## Crystals of space group Pm, with computed formation energy, lattice parameter b and bulk modulus

The following values of formation energy, lattice parameter b and bulk modulus were computed for 6 crystals of space group Pm. All calculations were performed with r2SCAN in GPAW.

```
crystal	formation energy (eV/atom)	b (Å)	bulk modulus (GPa)
Al3GaSb2As2	-0.389	4.1780	64
Al4AsP3	-0.715	3.9049	87
Al3GaSb4	-0.259	4.3445	56
ZnCd3Te2SeS	-0.608	4.3298	48
Cd4TeSeS2	-0.721	4.3182	53
In4AsP3	-0.379	4.1985	66
```

Of the crystals listed, Al4AsP3 has the highest bulk modulus (87 GPa), while ZnCd3Te2SeS has the lowest bulk modulus (48 GPa). The bulk modulus and the lattice parameter b are seen to move in opposite directions in most cases, so that crystals with a higher bulk modulus tend to show a smaller lattice parameter b. If Al3GaSb4 is compared with ZnCd3Te2SeS, the tendency is seen to be reversed. The bulk modulus of Al3GaSb4 (56 GPa) is higher than that of ZnCd3Te2SeS (48 GPa), whereas its lattice parameter b (4.3445 Å) is larger than that of ZnCd3Te2SeS (4.3298 Å).